The table below gives the mean nearest-neighbour distance, effective hole mass and minimum direct gap for 11 crystals of three elements. All numbers come from HISS calculations run in the unnamed plane-wave code.

| crystal | structure | mean nearest-neighbour distance (Å) | hole mass (mₑ) | minimum direct gap (eV) |
|---|---|---|---|---|
| InCuO2 | R-3m | 1.9166 | 2.3 | 3.69 |
| ZnCd3Te4 | P3m1 | 2.7583 | 0.3 | 1.95 |
| HfCdN2 | P3m1 | 2.1692 | 0.4 | 2.95 |
| SiPb2O4 | I4/mmm | 2.0068 | 0.7 | 3.46 |
| MgHg4S5 | I-4m2 | 2.5163 | 0.3 | 1.37 |
| MgHg4Se5 | I-4m2 | 2.6300 | 0.2 | 0.75 |
| ScGaO3 | R-3c | 1.9611 | 1.2 | 6.65 |
| Be4CdTe5 | I-4m2 | 2.4848 | 0.3 | 2.73 |
| LuGaO3 | R-3c | 1.9920 | 1.4 | 6.91 |
| CsBaBr3 | Pnma | 3.2964 | 1.6 | 6.05 |
| IrGeP | Pmn2_1 | 2.3348 | 0.2 | 1.35 |

Of all crystals in the table, LuGaO3 has the largest minimum direct gap, at 6.91 eV. MgHg4Se5 has the smallest minimum direct gap, at 0.75 eV. In most cases, a larger minimum direct gap goes with a larger effective hole mass.

One exception can be seen when ScGaO3 is compared with InCuO2. ScGaO3 has the larger minimum direct gap, 6.65 eV against 3.69 eV. But its effective hole mass is smaller, 1.2 mₑ against 2.3 mₑ. The mean minimum direct gap differs between two groups. It is 5.18 eV for the 4 crystals that contain oxygen. It is 2.45 eV for the others.